## Calculated formation energy, bulk modulus and transverse speed of sound of crystals of space group Cm

The table lists 9 crystals of space group Cm with their formation energy, bulk modulus and transverse speed of sound, all calculated with PET-OMat-S+D3(BJ) in UPET.

```
crystal        formation energy (eV/atom)  bulk modulus (GPa)  transverse speed of sound (km/s)
Cd3HgTe3Se                        -0.3151                40.5                              1.40
Zn4Te3S                           -0.4619                52.9                              2.06
Al3In3Bi3AsP2                     -0.0269                49.7                              2.09
Al3SbAsP                          -0.3151                69.8                              3.19
AlIn4AsP4                         -0.2461                66.0                              2.66
AlGa2AsP2                         -0.4155                78.3                              3.38
ZnCd5SeS5                         -0.6796                58.7                              1.90
Al2Ga5InAs8                       -0.2897                64.9                              2.72
Al4GaInSb2As4                     -0.2347                61.7                              2.68
```

- Of the crystals in the table, AlGa2AsP2 has the highest transverse speed of sound, 3.38 km/s, and Cd3HgTe3Se the lowest, 1.40 km/s.
- In most cases a crystal whose bulk modulus is higher than another's also has a transverse speed of sound that is higher.
- This does not hold for ZnCd5SeS5 against Al3In3Bi3AsP2. With 58.7 GPa its bulk modulus is higher than the 49.7 GPa of Al3In3Bi3AsP2, but its transverse speed of sound is lower: 1.90 km/s compared with 2.09 km/s.
- The mean transverse speed of sound is 2.79 km/s for the 6 crystals that contain aluminium and 1.79 km/s for those that do not.